### Calculated Fermi velocity, density and mean nearest-neighbour distance of crystals that contain aluminium

The table lists the Fermi velocity, density and mean nearest-neighbour distance of 9 crystals that contain aluminium, calculated with rev-vdW-DF2 in VASP.

\begin{tabular}{lrrrr}
\hline
crystal & structure & mean Fermi velocity (×10⁵ m/s) & density (g/cm³) & mean nearest-neighbour distance (Å) \\
\hline
AlIr & CsCl type & 4.38 & 13.40 & 2.603 \\
AlPt & CsCl type & 10.14 & 12.64 & 2.666 \\
TaAl2Ni & I4/mmm & 2.60 & 8.31 & 2.737 \\
AlCuAg2 & P3m1 & 8.82 & 8.19 & 2.646 \\
Al3W & I4/mmm & 3.87 & 7.28 & 2.706 \\
AlNi & P-3m1 & 3.77 & 5.53 & 2.412 \\
AlSb & R-3m & 10.55 & 5.22 & 2.825 \\
Al3Mo & I4/mmm & 3.05 & 4.88 & 2.682 \\
BeAl & WC type & 11.36 & 2.33 & 2.536 \\
\hline
\end{tabular}

The highest density here belongs to AlIr (13.40 g/cm³), and the lowest to BeAl (2.33 g/cm³). No clear trend links the Fermi velocity to the density among these crystals. A similar density does not guarantee a similar Fermi velocity: TaAl2Ni and AlCuAg2 have a density of 8.31 g/cm³ and 8.19 g/cm³, but a Fermi velocity of 2.60 ×10⁵ m/s and 8.82 ×10⁵ m/s.